### Films that contain niobium, calculated density of states near the Fermi level and surface energy

This page collects calculated density of states near the Fermi level and surface energy for 17 films that contain niobium. The calculations used PBE in FLEUR.

| crystal | crystal structure | film | DOS within 0.2 eV of the Fermi level (states/eV per atom) | surface energy (J/m²) |
|---|---|---|---|---|
| NbCo3(0001) | P6_3/mmc | 6.2 Å | 1.9 | 2.65 |
| TiNb(100) | Cmmm | 9.8 Å | 1.5 | 1.92 |
| Nb3W(110) | Fm-3m | 4.6 Å | 1.4 | 2.37 |
| NbNi3(100) | I4/mmm | 7.3 Å | 1.0 | 2.54 |
| NbMo2(0001) | CdI2 type | 8.4 Å | 1.0 | 3.11 |
| NbMo(010) | Cmmm | 9.1 Å | 1.0 | 2.47 |
| NbW(010) | Cmme | 9.2 Å | 0.9 | 2.67 |
| NbIr3(111) | Cu3Au type | 9.1 Å | 0.8 | 2.56 |
| NbAlRu2(110) | P4/mmm | 6.6 Å | 0.8 | 2.28 |
| NbW4(0001) | R-3m | 13.9 Å | 0.7 | 3.38 |
| TiNbGe2(010) | Cmmm | 4.8 Å | 0.7 | 0.93 |
| NbZn3(111) | Cu3Au type | 9.1 Å | 0.7 | 1.79 |
| Nb2C(10-10) | CdI2 type | 21.7 Å | 0.6 | 3.04 |
| NbVC2(110) | P4/mmm | 8.7 Å | 0.6 | 1.23 |
| Nb3B2(100) | P4/mbm | 12.4 Å | 0.5 | 3.14 |
| Hf3NbN4(100) | C2/m | 15.5 Å | 0.4 | 2.46 |
| HfNbC2(110) | P4/mmm | 6.9 Å | 0.3 | 1.46 |

Sorting by surface energy does not bring any clear order into the density of states near the Fermi level. The highest density of states near the Fermi level in the table belongs to NbCo3(0001), at 1.9 states/eV per atom. The lowest belongs to HfNbC2(110), at 0.3 states/eV per atom. Compare NbCo3(0001) and NbW(010). The surface energy is almost equal (2.65 J/m² and 2.67 J/m²). The density of states near the Fermi level is clearly different (1.9 states/eV per atom and 0.9 states/eV per atom).